**Values of minimum direct gap and electron affinity for films that contain selenium**

With rev-vdW-DF2 in CP2K, the minimum direct gap and electron affinity were calculated for 8 films that contain selenium, and the table collects the results. The calculations start from structures relaxed earlier with r2SCAN.

```
crystal,crystal structure,film,minimum direct gap (eV),electron affinity (eV)
ZrSe2(100),Pca2_1,6.7 Å,0.922,3.67
Sn4PbTe4Se(100),I4/mmm,4.4 Å,1.093,3.77
LiInSe2(010),Pna2_1,12.6 Å,1.784,4.38
RuPSe(010),P2_1/c,5.9 Å,0.284,4.86
AlInTl2Se4(100),I-42m,12.0 Å,0.853,5.09
SrSe(110),rock salt,13.2 Å,1.685,2.59
CsYHgSe3(110),Cmcm,8.1 Å,2.145,3.15
Ge3Sn2Te4Se(11-20),R3m,8.5 Å,0.884,4.18
```

Where the minimum direct gap is larger, the electron affinity is mostly smaller. The tendency does not hold for LiInSe2(010) and ZrSe2(100): the minimum direct gap of LiInSe2(010) is larger (1.784 eV against 0.922 eV), but its electron affinity, 4.38 eV, is larger than that of ZrSe2(100), 3.67 eV. The minimum direct gap of CsYHgSe3(110), 2.145 eV, is the largest in the table, and that of RuPSe(010), 0.284 eV, is the smallest.